### Density and lattice parameter a for crystals of space group Fm-3m

For 18 crystals of space group Fm-3m, the table shows density and lattice parameter a. These are results of RPBE calculations run in GPAW 26.7.0. Mean atomic mass is taken from the formula rather than calculated.

```
crystal    mean atomic mass (u)  density (g/cm³)  a (Å)
NaZn2CuH6                 22.33              3.8  7.306
LiPt7                    171.56             18.5  7.900
Li3Bi                     57.45              4.8  6.807
AuW3                     187.12             18.5  6.458
Ba2SnPbO6                 69.66              7.3  8.601
Ba2TiSnO6                 53.72              6.3  8.278
Fe3Si                     48.91              7.1  5.664
GaFe3                     59.31              7.9  5.852
Ta3Fe                    149.67             15.1  6.414
Fe3Ge                     60.04              8.2  5.803
Ba2ZrSnO6                 58.06              6.4  8.464
BaSrTi2O6                 41.67              5.3  8.047
Sr2TiSnO6                 43.78              5.4  8.118
AlFe3                     48.63              6.6  5.814
RuMo3                     97.23             10.4  6.291
Ru3Mo                     99.79             11.1  6.204
In3Bi                    138.36              7.5  7.871
Au3W                     193.69             18.1  6.577
```

A higher mean atomic mass tends to go with a higher density, though not in every case. Li3Bi goes against this. Its mean atomic mass is higher than that of AlFe3 (57.45 u against 48.63 u), yet its density is lower (4.8 g/cm³ against 6.6 g/cm³). Volume per atom explains it. For Li3Bi it is 19.71 Å³, for AlFe3 only 12.28 Å³. Since density is mean atomic mass divided by this volume, Li3Bi ends up less dense even with its heavier atoms. Among the crystals, the 5 that contain oxygen average 6.1 g/cm³ in density. The others average 10.6 g/cm³. RPBE usually gives volumes slightly larger than measured, and so densities slightly too low.